LAMMPS calculations with EAM supplied the elastic constant C44 and mean nearest-neighbour distance of the 12 crystals of space group P4/mmm tabulated below.

| crystal | C44 (GPa) | mean nearest-neighbour distance (Å) |
|---|---|---|
| Fe6CoPt | 130 | 2.455 |
| Fe4Co3Ni | 123 | 2.456 |
| Fe8Co7Pd | 122 | 2.462 |
| Fe3Ni4Pt | 105 | 2.483 |
| Co5Ni2Pt3 | 101 | 2.542 |
| Ni6PdPt | 99 | 2.536 |
| TiFe2Mo | 97 | 2.605 |
| Co6NiPt | 96 | 2.505 |
| FeCo2Cu | 94 | 2.527 |
| Ni2PdPt | 85 | 2.596 |
| CoCuAg2 | 65 | 2.720 |
| Ag3Au | 47 | 2.865 |

The mean nearest-neighbour distance and the elastic constant C44 mostly move in opposite directions in this table. Co5Ni2Pt3 runs against this tendency: its mean nearest-neighbour distance of 2.542 Å is larger than that of Co6NiPt (2.505 Å), yet its elastic constant C44, 101 GPa, is higher than the 96 GPa of Co6NiPt.

In this set the elastic constant C44 is highest for Fe6CoPt (130 GPa) and lowest for Ag3Au (47 GPa). Among the 6 crystals that contain iron, the elastic constant C44 averages 112 GPa. The remaining crystals average 82 GPa.